# Electron affinity, surface energy and band gap across films that contain selenium

This table covers 11 films that contain selenium and gives electron affinity, surface energy and band gap for each. The values come from PBE calculations run in VASP.

| crystal | crystal structure | film | electron affinity (eV) | surface energy (J/m²) | band gap (eV) |
|---|---|---|---|---|---|
| CuSbSe2(010) | Pnma | 8.1 Å | 4.53 | 0.2 | 0.4 |
| Hg5Te3Se2(100) | Imm2 | 9.2 Å | 4.50 | 0.1 | 0.6 |
| Bi2Se3(100) | Pnma | 5.8 Å | 4.49 | 0.1 | 1.0 |
| HgSe(110) | zinc blende | 4.4 Å | 4.30 | 0.1 | 1.1 |
| ZnSe(110) | zinc blende | 14.2 Å | 4.10 | 0.3 | 1.6 |
| Sn2SeS(100) | Pmn2_1 | 4.1 Å | 4.02 | 0.2 | 0.9 |
| Cd5Te4Se(010) | R3m | 6.9 Å | 3.93 | 0.2 | 1.4 |
| Bi2Sb2Te5Se(010) | Cm | 4.3 Å | 3.49 | 0.2 | 1.5 |
| Mg4Te3Se(010) | Cm | 6.8 Å | 3.22 | 0.3 | 2.6 |
| CaSe(001) | rock salt | 8.8 Å | 2.50 | 0.4 | 2.3 |
| BaSe(110) | rock salt | 14.1 Å | 2.16 | 0.6 | 1.7 |

At the top for electron affinity stands CuSbSe2(010), with 4.53 eV. At the bottom stands BaSe(110), with 2.16 eV. Crystals with a larger band gap tend to have a smaller electron affinity. Exceptions exist. Take HgSe(110): its band gap, 1.1 eV, is larger than that of Sn2SeS(100), 0.9 eV. Yet its electron affinity, 4.30 eV, is larger than that of Sn2SeS(100), 4.02 eV.